The table below lists the density and minimum direct gap of 10 crystals that contain selenium, all calculated with PBE in VASP.

| crystal | structure | density (g/cm³) | minimum direct gap (eV) |
|---|---|---|---|
| Zn3Cd5SeS7 | P3m1 | 4.541 | 0.670 |
| Sn2PbTe2Se | P2_1/m | 6.753 | 0.171 |
| CaTiSeO2 | P3m1 | 4.348 | 1.378 |
| Zn5Se4S | R3m | 4.894 | 1.191 |
| V3GeTe5Se | Fmm2 | 7.476 | 0.448 |
| Pb3TeSe2 | Immm | 7.883 | 0.443 |
| MgZnSe2 | Cmmm | 3.874 | 1.771 |
| Te5Se | C2 | 5.860 | 0.295 |
| Mg6Te5Se | P3m1 | 3.605 | 2.009 |
| Cd4Te3Se | R3m | 5.469 | 0.287 |

The density ranged from 3.605 g/cm³ for Mg6Te5Se up to 7.883 g/cm³ for Pb3TeSe2. A larger minimum direct gap tended to go with a lower density in this table. V3GeTe5Se and Cd4Te3Se were one exception. Although V3GeTe5Se had the larger minimum direct gap (0.448 eV, against 0.287 eV for Cd4Te3Se), its density of 7.476 g/cm³ was higher than the 5.469 g/cm³ of Cd4Te3Se. Pb3TeSe2 and Sn2PbTe2Se also went against the trend. Pb3TeSe2 had the larger minimum direct gap of the two (0.443 eV against 0.171 eV), but its density was higher, at 7.883 g/cm³ against 6.753 g/cm³ for Sn2PbTe2Se. The 6 crystals that contain tellurium had a mean density of 6.174 g/cm³. The others had a mean of 4.414 g/cm³.